The rows hold 12 crystals that contain silicon. Their densities of states near the Fermi level are calculated values, obtained with r2SCAN+D3(BJ) in VASP. The structures were relaxed beforehand with PBEsol. The mean atomic masses need no calculation. The formulas fix them.

```
crystal,DOS within 0.2 eV of the Fermi level (states/eV per atom),mean atomic mass (u)
LiAlSi (P4/nmm),0.091,20.7
Si4GeC (Imm2),0.046,32.8
CaSi (Cmcm),0.381,34.1
Si2GeC (R3m),0.171,35.2
Ga2CdSiO6 (P-6m2),0.055,37.6
InSi (wurtzite),0.421,71.5
InSi (I-4m2),0.435,71.5
InSi (rock salt),0.449,71.5
BaSi (Cmcm),0.239,82.7
SiGe2Pb (P3m1),0.160,95.1
Ca2Si3Pb3 (P-4m2),0.342,98.3
SiSn7 (Cm),0.042,107.4
```

InSi (rock salt) has the highest density of states near the Fermi level in the table, 0.449 states/eV per atom. SiSn7 has the lowest density of states near the Fermi level, 0.042 states/eV per atom. No clear link between density of states near the Fermi level and mean atomic mass appears here. The mean density of states near the Fermi level is 0.435 states/eV per atom for the 3 crystals that contain indium, and 0.170 states/eV per atom for the rest.